### Results for the band gap, volume per atom, effective electron mass and formation energy of crystals that contain tin

Using VASP 6.6.1 and PBE, we determined the band gap, volume per atom, effective electron mass and formation energy of 7 crystals that contain tin. The table summarizes these results.

| crystal | structure | band gap (eV) | volume per atom (Å³) | electron mass (mₑ) | formation energy (eV/atom) |
|---|---|---|---|---|---|
| Ba2Hf4SnPbO12 | Pmm2 | 3.3 | 14.7 | 1.0 | -2.9629 |
| La2BeSnO6 | R-3 | 3.7 | 12.1 | 0.7 | -2.6261 |
| LaNbSn2O6 | C2/m | 1.7 | 15.9 | 0.4 | -2.2467 |
| W2GeSnO10 | Pm | 0.8 | 18.1 | 0.7 | -1.7315 |
| GaInSnO5 | P2/m | 1.2 | 13.4 | 0.2 | -1.6837 |
| K2SnPbBr6 | P4/mmm | 1.0 | 41.6 | 0.2 | -1.2443 |
| Mg2GeSnN4 | Pc | 1.7 | 13.2 | 0.2 | -0.4546 |

The extremes of the band gap were 3.7 eV for La2BeSnO6 and 0.8 eV for W2GeSnO10. The data showed a general tendency for the band gap to be smaller where the volume per atom was larger. Against this tendency, the volume per atom of Ba2Hf4SnPbO12 (14.7 Å³) exceeded that of Mg2GeSnN4 (13.2 Å³), while the band gap of Ba2Hf4SnPbO12, at 3.3 eV, was larger than that of Mg2GeSnN4, at 1.7 eV. It is known that band gaps from PBE tend to be smaller than measured band gaps. Whether every crystal considered here can be synthesised was not addressed by these calculations, and some of them are known only in theory.